All the values in the table below come from calculations, not measurements: PBE in VASP 6.6.1 was used to work out the formation energy, minimum optical phonon frequency, volume per atom and maximum zone-centre phonon frequency without LO shift of 18 crystals of space group R3m.

| crystal | formation energy (eV/atom) | min. optical phonon at Γ (cm⁻¹) | volume per atom (Å³) | max. phonon at Γ, no LO shift (cm⁻¹) |
|---|---|---|---|---|
| Zn3Cd2SeS4 | -0.6906 | 34 | 23.169 | 318 |
| ZnGeN2 | -0.0073 | 121 | 11.981 | 741 |
| KLuTeS | -1.5704 | 85 | 29.647 | 221 |
| Al4GaP5 | -0.5885 | 67 | 20.860 | 463 |
| RbScPBr | -1.2589 | 64 | 28.659 | 289 |
| GaAlN2 | -0.9205 | 178 | 11.203 | 691 |
| ZnCdO2 | -1.1692 | 63 | 14.607 | 513 |
| AlInBiAs | -0.1176 | 38 | 31.316 | 327 |
| Mg4CdSe5 | -1.1251 | 29 | 27.472 | 314 |
| SnSb7 | 0.0089 | 39 | 31.620 | 143 |
| Si3Ge | 0.0161 | 96 | 21.152 | 482 |
| YSc2AlN4 | -1.5747 | 117 | 11.550 | 652 |
| NbGaC2 | 0.2879 | 130 | 13.672 | 740 |
| GeTe | -0.0927 | 92 | 28.151 | 138 |
| LiBTe2 | 0.0322 | 29 | 23.875 | 581 |
| AlAuAsI | -0.2651 | -29 | 28.436 | 348 |
| InAuTeSe | -0.2595 | 28 | 32.330 | 154 |
| HgCdTe2 | -0.3091 | 23 | 36.564 | 132 |

The volume per atom and the maximum zone-centre phonon frequency without LO shift tend to move in opposite directions in this table, although not without exception. Compare AlInBiAs with GeTe. Although AlInBiAs has the larger volume per atom of the two (31.316 Å³ and 28.151 Å³), its maximum zone-centre phonon frequency without LO shift of 327 cm⁻¹ is higher than the 138 cm⁻¹ of GeTe. The largest volume per atom in this table is that of HgCdTe2, 36.564 Å³, while the smallest is that of GaAlN2, 11.203 Å³.

A word on reading the table: phonon frequencies listed as negative are really imaginary frequencies. Whenever one appears, the structure is not stable in this form. Calculations of this kind do not tell us whether all of these crystals can actually be made, and some exist only on paper.